For 8 crystals of space group P-6m2, we calculated the volume per atom, Fermi velocity and density with LAK, using VASP. The results are collected in the table below.

| crystal | volume per atom (Å³) | mean Fermi velocity (×10⁵ m/s) | density (g/cm³) |
|---|---|---|---|
| HfMoN2 | 11.200 | 2.035 | 11.2 |
| ZrMoN2 | 11.311 | 2.415 | 7.9 |
| HfTaN2 | 11.544 | 3.299 | 13.9 |
| HfTaC2 | 11.919 | 3.896 | 13.4 |
| ZrTiN2 | 11.109 | 4.759 | 6.2 |
| ZrHfN2 | 12.095 | 5.848 | 10.2 |
| Pd2SnBi | 23.244 | 8.368 | 9.7 |
| Pd2BiSb | 23.552 | 8.864 | 9.6 |

The volume per atom ranges from 11.109 Å³ for ZrTiN2 to 23.552 Å³ for Pd2BiSb. In most cases, the crystal with the higher Fermi velocity also has the larger volume per atom.

An example that does not fit is ZrTiN2, whose Fermi velocity (4.759 ×10⁵ m/s) is higher than that of ZrMoN2 (2.415 ×10⁵ m/s), although its volume per atom (11.109 Å³) is smaller than that of ZrMoN2 (11.311 Å³). The mean volume per atom is 11.452 Å³ among the 5 crystals that contain nitrogen and 19.572 Å³ among all others.